### Crystals of space group P-43m that contain arsenic: density and lattice parameter a

VASP 6.6.1 calculations at the PBEsol level provide the density and lattice parameter a listed here for 6 crystals of space group P-43m that contain arsenic. Unlike the other columns, the mean atomic mass comes directly from the formula.

```json
[
  {"crystal": "GaAs3N4", "density (g/cm³)": 5.1, "a (Å)": 4.84, "mean atomic mass (u)": 43.8},
  {"crystal": "Ga3AlAs4", "density (g/cm³)": 4.9, "a (Å)": 5.66, "mean atomic mass (u)": 67.0},
  {"crystal": "Ga3InAs4", "density (g/cm³)": 5.4, "a (Å)": 5.76, "mean atomic mass (u)": 78.0},
  {"crystal": "Ga4SbAs3", "density (g/cm³)": 5.4, "a (Å)": 5.77, "mean atomic mass (u)": 78.2},
  {"crystal": "Sc3TlAs4", "density (g/cm³)": 4.5, "a (Å)": 6.18, "mean atomic mass (u)": 79.9},
  {"crystal": "BiAs3P4", "density (g/cm³)": 3.9, "a (Å)": 6.20, "mean atomic mass (u)": 69.7}
]
```

- Where the mean atomic mass is higher, the lattice parameter a tends to be larger too.
- One exception is Ga4SbAs3: its mean atomic mass is higher than that of BiAs3P4 (78.2 u against 69.7 u), yet its lattice parameter a is smaller (5.77 Å against 6.20 Å).
- With 6.20 Å, BiAs3P4 has the largest lattice parameter a listed, while GaAs3N4 has the smallest at 4.84 Å.